The table below holds the minimum optical phonon frequency, lattice thermal conductivity at 300 K and Debye temperature of 11 crystals that contain phosphorus, obtained from PET-MAD-S 1.6 calculations performed in UPET.

```
crystal            min. optical phonon at Γ (cm⁻¹)  lattice thermal conductivity at 300 K (W/(m K))  elastic Debye temperature (K)
Al3AsP2 (Imm2)                                 116                                             53.0                         475.42
Al2GaAsP2 (I-4m2)                               98                                             45.4                         436.40
Al3Ga2As3P2 (R3m)                               53                                             35.7                         394.80
Ga4SbAsP2 (Pmm2)                                64                                             26.1                         337.67
Ga2InAsP2 (I-4m2)                               74                                             30.0                         333.99
Ga2In3P5 (Imm2)                                 61                                             35.3                         333.71
GaIn2P3 (I-4m2)                                 67                                             41.3                         329.14
CuPSe (Pnma)                                    46                                              7.1                         313.45
AuP2 (P2_1/c)                                   44                                              3.3                         274.73
Sr2PBr (R-3m)                                   70                                              1.7                         241.77
In5As4P (Imm2)                                  44                                             21.5                         236.11
```

In most cases, the Debye temperature is higher where the lattice thermal conductivity at 300 K is higher. Compared with Ga4SbAsP2, GaIn2P3 has a higher lattice thermal conductivity at 300 K, 41.3 W/(m K) against 26.1 W/(m K), and nevertheless a lower Debye temperature, 329.14 K against 337.67 K. Al3AsP2 has the highest Debye temperature in the table at 475.42 K, while In5As4P has the lowest at 236.11 K.